The table below lists the bulk modulus, density and transverse speed of sound of 12 crystals of space group Pmm2, all calculated with PET-OMat-S in UPET.

```
crystal      bulk modulus (GPa)  density (g/cm³)  transverse speed of sound (km/s)
MnNi4Pt2Ru               177.48            12.63                               2.6
Co3NiPdPt                153.22            11.84                               2.7
TiCo3Ni3W                217.91            10.41                               3.3
CoNi2Pd                  178.17             9.70                               2.7
Co3Cu2AgSn2              115.94             9.37                               2.1
ZrVN2                    260.92             6.74                               4.9
InTlAsP                   46.11             6.05                               2.0
AlInBiAs                  43.31             5.65                               1.9
ScZr2V                    68.07             5.44                               1.9
AlGaInAs3                 56.91             4.72                               2.6
AlGaSbAs                  53.37             4.54                               2.7
Al4As3N                   78.84             3.70                               3.5
```

ZrVN2 comes out with the highest bulk modulus, at 260.92 GPa, while AlInBiAs has the lowest bulk modulus, at 43.31 GPa. There is a rough trend that the transverse speed of sound is higher where the bulk modulus is higher. The trend breaks for Co3Cu2AgSn2 and AlGaSbAs. Co3Cu2AgSn2 has a bulk modulus of 115.94 GPa and AlGaSbAs one of 53.37 GPa, yet the transverse speed of sound is 2.1 km/s for Co3Cu2AgSn2 and 2.7 km/s for AlGaSbAs, so lower for Co3Cu2AgSn2. The mean bulk modulus is 55.71 GPa for the 5 crystals that contain arsenic and 167.39 GPa for all other crystals in the table.